**Point defects in crystals that contain tellurium and their distance to the site's neighbours and change in volume per atom**

The table below lists the distance to the site's neighbours and change in volume per atom of 11 point defects in crystals that contain tellurium, as calculated with r2SCAN in VASP 6.6.1.

| crystal | crystal structure | defect | mean distance to neighbours (Å) | change in volume (%) |
|---|---|---|---|---|
| Cs2Te3 | Cmc2_1 | 12.5% Ba | 3.7160 | -4.002 |
| ScTe | P6_3/mmc | 25% W | 2.7763 | -2.663 |
| Mo3Te4 | R-3 | P-doped, cell of 28 atoms | 2.4258 | -1.410 |
| Zn3Hg3Te5S | P3m1 | 11.1% Cu | 2.5915 | -1.164 |
| CdTe | P3_121 | Cl-doped, cell of 24 atoms | 2.9171 | -0.210 |
| Ga4SnSb2Te | I-42m | Bi-doped, cell of 32 atoms | 2.7375 | 0.110 |
| SnTe | rock salt | Bi-doped, cell of 32 atoms | 3.2074 | 0.266 |
| Zn2TeSe | P3m1 | 12.5% Al | 2.5830 | 2.003 |
| ThGeTe | I4/mmm | 25% Sn | 3.1072 | 2.195 |
| Cd4TeS3 | P-43m | Br-doped, cell of 32 atoms | 2.9228 | 2.477 |
| Ag2Te | P2_1/c | 6.25% Pb | 3.2103 | 3.418 |

The change in volume per atom is largest for Ag2Te with 6.25% Pb, at 3.418 %, and smallest for Cs2Te3 with 12.5% Ba, at -4.002 %. In this table, the change in volume per atom and the distance to the site's neighbours show no clear relation.